Calculated change in volume per atom and density of states near the Fermi level for point defects in crystals that contain carbon

Here we have 13 point defects in crystals that contain carbon, and the table gives their change in volume per atom and density of states near the Fermi level as we calculate them with PBEsol in VASP 6.6.1.

| crystal | crystal structure | defect | change in volume (%) | DOS within 0.4 eV of the Fermi level (states/eV per atom) |
|---|---|---|---|---|
| ZrC | rock salt | 6.25% Ta | −1.06 | 0.2 |
| Ta2WMo2C5 | P3m1 | Fe-doped, cell of 40 atoms | −1.04 | 0.4 |
| Ti3WC4 | R-3m | 8.33% V | −0.71 | 0.3 |
| Si3C | P-4m2 | 3.33% P, +1.2% biaxial strain in the (001) plane | −0.62 | 0.1 |
| Ge2SnC | R3m | Ga-doped, cell of 28 atoms | −0.31 | 0.1 |
| TaNbC2 | P4/mmm | N-doped, cell of 32 atoms | −0.21 | 0.3 |
| HfTiCN | P4/mmm | 12.5% V, −1% biaxial strain in the (001) plane | −0.15 | 0.3 |
| NbSiC2 | P6_3mc | 8.33% Ta | 0.02 | 0.4 |
| ZrNb5CN5 | P3m1 | 5% O | 0.05 | 0.3 |
| Zr3HfCN3 | P3m1 | F-doped, cell of 32 atoms | 0.17 | 0.3 |
| Hf4CN3 | Cmmm | 25% Zr | 1.09 | 0.3 |
| SiC | Pm | B-doped, cell of 24 atoms | 1.14 | 0.1 |
| TiNbC2 | R-3m | Zr-doped, cell of 28 atoms | 1.98 | 0.3 |

If we scan the change in volume per atom column, Zr-doped TiNbC2 comes out on top and ZrC with 6.25% Ta ends up at the bottom. Sorting by density of states near the Fermi level doesn't sort the crystals by change in volume per atom in any clear way.